For 8 point defects in crystals that contain iron, the density of states near the Fermi level and maximum atomic spin moment were calculated with LDA using SIESTA 5.4.2, and the results are collected below. Before the property calculations, each structure was relaxed with PBEsol.

| crystal | crystal structure | defect | DOS within 0.4 eV of the Fermi level (states/eV per atom) | max. spin moment of an atom (μB) |
|---|---|---|---|---|
| FePd3 | Cu3Au type | 25% Ni | 1.170 | 3.156 |
| Fe3Ni4Pd3Pt2 | P2/m | 25% Cu | 0.961 | 3.130 |
| FeNiPdPt | Pmmm | 12.5% Co | 0.961 | 3.039 |
| FePd | NiAs type | Pd vacancy, cell of 35 atoms | 0.937 | 2.904 |
| Fe3CoNiPt | P4mm | 16.7% Al | 0.959 | 2.746 |
| Fe3Co2Ni3 | P-4m2 | 16.7% Zn | 1.015 | 2.566 |
| VFe2N3 | P3m1 | Mn-doped, cell of 24 atoms | 0.740 | 1.048 |
| FeCoB2 | Pmn2_1 | 12.5% Al | 0.580 | 0.883 |

FePd3 with 25% Ni has the largest maximum atomic spin moment (3.156 μB) and FeCoB2 with 12.5% Al the smallest maximum atomic spin moment (0.883 μB). Across the table, a higher density of states near the Fermi level and a larger maximum atomic spin moment generally occur together. Compared with the Pd vacancy in FePd, Fe3Co2Ni3 with 16.7% Zn has a higher density of states near the Fermi level (1.015 states/eV per atom versus 0.937 states/eV per atom) and yet a smaller maximum atomic spin moment (2.566 μB versus 2.904 μB). Grouping the crystals by whether they contain palladium gives a mean maximum atomic spin moment of 3.057 μB for the 4 that do and 1.811 μB for the others.